I calculated the effective electron mass and band gap of 9 single layers with PBE+D3(BJ), running VASP, and set out the values in the table below.

```
crystal       electron mass (mₑ)  band gap (eV)
AuAsP2Se7                    0.2           0.67
MgCdH4O4                     0.5           2.55
Ti2CO2                       0.5           1.11
SbI3                         0.4           2.18
ScNbBr2N2                    0.2           0.86
Pd3P2S8                      1.7           1.78
Sb6Te6Se2S                   0.1           0.87
Bi2Sb2Te4SeS                 0.1           0.87
YBr3                         1.2           4.04
```

Of the crystals in the table, YBr3 has the largest band gap, 4.04 eV, and AuAsP2Se7 the smallest, 0.67 eV. Looking down the table, I see that the crystals with a larger band gap mostly show a larger effective electron mass too. A counterexample: MgCdH4O4 (band gap 2.55 eV, effective electron mass 0.5 mₑ) and Pd3P2S8 (band gap 1.78 eV, effective electron mass 1.7 mₑ). The band gap of MgCdH4O4 is larger, yet its effective electron mass is smaller. A further exception concerns Sb6Te6Se2S and AuAsP2Se7: Sb6Te6Se2S has the larger band gap (0.87 eV against 0.67 eV), yet its effective electron mass of 0.1 mₑ is smaller than the 0.2 mₑ of AuAsP2Se7.